# Minimum direct gaps of crystals of space group P-6m2

Calculations with LDA, run in GPAW 26.7.0, supplied the minimum direct gaps of the 18 crystals of space group P-6m2 collected in the table below. The geometry of each crystal came from an earlier relaxation with rev-vdW-DF2, a method other than the one used for the values here. The mean atomic mass listed in the table is not a result of the calculations. It follows directly from the chemical formula.

```
crystal   minimum direct gap (eV)  mean atomic mass (u)
In2AsBr                      0.21                 96.12
Ga2AsBr                      0.22                 73.57
GaInSe2                      0.26                 85.62
GaTe                         0.27                 98.66
B2AsN                        0.55                 27.64
GaB5P3N3                     0.57                 21.56
CrMoSe4                      0.58                 77.31
ZnPbTe2                      0.59                131.94
WTeSe                        0.66                130.14
Ga2PBr                       0.70                 62.58
MgGeTeSe                     0.85                 75.88
W3MoTe8                      0.88                139.02
WMoTe4                       0.90                131.70
W3MoSe8                      1.22                106.60
WMoSe4                       1.27                 99.28
GeC                          1.35                 42.32
WMoS4                        1.51                 68.01
AlGaB2N4                     1.97                 21.79
```

In this set of crystals, the minimum direct gap does not appear to depend in any clear way on the mean atomic mass. Replacing a single element with the next one down its group of the periodic table lowers the minimum direct gap at every step: WMoS4 1.51 eV, WMoSe4 1.27 eV, WMoTe4 0.90 eV.